For this report I calculated the lattice parameter a and lattice parameter b of 6 crystals of space group P2_1 that contain chlorine with PBEsol, using VASP 6.6.1, and the results are collected in the table. I should point out that these calculations cannot tell whether every one of these crystals can be made. Some of them exist only on paper.

| crystal | a (Å) | b (Å) |
|---|---|---|
| VPb2Se2ClO8 | 8.321 | 5.2796 |
| Co2As2PCl | 5.550 | 5.5542 |
| Ni2Sb2PCl | 5.976 | 5.8640 |
| Pt2Sb2PCl | 6.284 | 6.1209 |
| Pd2Sb2PCl | 6.254 | 6.1698 |
| Cs2HgCl4 | 7.428 | 7.3608 |

- At the top of the range for lattice parameter a is VPb2Se2ClO8 with 8.321 Å, and at the bottom is Co2As2PCl with 5.550 Å.
- As far as this table shows, the lattice parameter b does not follow the lattice parameter a in any obvious way.
- The crystals Ni2Sb2PCl 5.976 Å, Pd2Sb2PCl 6.254 Å, Pt2Sb2PCl 6.284 Å differ only in one element, which moves down a group. Along this series the lattice parameter a increases every time.
- If I only take the 3 crystals that contain antimony, the mean lattice parameter a is 6.171 Å. The other crystals give a mean of 7.100 Å.